### Computed gap between filled and empty levels and distance to the site's neighbours for selenium-doped crystals that contain sulfur

We calculate the gap between filled and empty levels and distance to the site's neighbours of 9 selenium-doped crystals that contain sulfur with PBE, using the unnamed plane-wave code, and collect the values in the table below.

```
crystal,crystal structure,defect,gap between filled and empty levels (eV),mean distance to neighbours (Å)
PbS,rock salt,"Se-doped, cell of 32 atoms",0.5,3.0573
NaBiS2,R-3m,"Se-doped, cell of 28 atoms",1.4,2.9719
Cu3TeS3Cl,Cm,"Se-doped, +0.5% biaxial strain in the (11-20) plane, cell of 32 atoms",0.0,2.3811
Mg4Te3S,P3m1,"Se-doped, cell of 32 atoms",1.8,2.6172
CdCu2SnS4,I-42m,"Se-doped, cell of 32 atoms",0.0,2.5396
ZnS,R3m,"Se-doped, cell of 40 atoms",2.0,2.4428
Pb3TeS2,P-3m1,"Se-doped, cell of 24 atoms",0.4,3.1474
MnS,Cmc2_1,"Se-doped, cell of 32 atoms",1.4,2.5059
MgS,rock salt,"Se-doped, cell of 54 atoms",2.7,2.6794
```

We find no clear link between the gap between filled and empty levels and the distance to the site's neighbours in this set.